Computed mean nearest-neighbour distance and transverse speed of sound of crystals of space group Cc

Calculated values of mean nearest-neighbour distance and transverse speed of sound follow for 9 crystals of space group Cc. Method: PBEsol. Program: unnamed code.

| crystal | mean nearest-neighbour distance (Å) | transverse speed of sound (km/s) |
|---|---|---|
| Ca2MgSe3 | 2.6551 | 1.4 |
| TiGeP2O | 1.9919 | 2.1 |
| CuGe2As3 | 2.3633 | 2.5 |
| GaCuSeS | 2.3007 | 2.6 |
| ZnSnAsP | 2.4216 | 2.7 |
| HfSiN2O | 1.7255 | 3.1 |
| ZrSiN2O | 1.7299 | 3.7 |
| Sc4Ga2Ge3O15 | 1.8558 | 3.7 |
| TiSiN2O | 1.7095 | 4.0 |

The transverse speed of sound of TiSiN2O is the highest in the set (4.0 km/s). The transverse speed of sound of Ca2MgSe3 is the lowest (1.4 km/s). Sorting by mean nearest-neighbour distance roughly reverses the order by transverse speed of sound. A larger mean nearest-neighbour distance mostly means a lower transverse speed of sound. An exception: ZnSnAsP has a larger mean nearest-neighbour distance than TiGeP2O (2.4216 Å, 1.9919 Å), but a higher transverse speed of sound (2.7 km/s, 2.1 km/s). The 3 crystals that contain silicon have a mean transverse speed of sound of 3.6 km/s. The others average 2.5 km/s.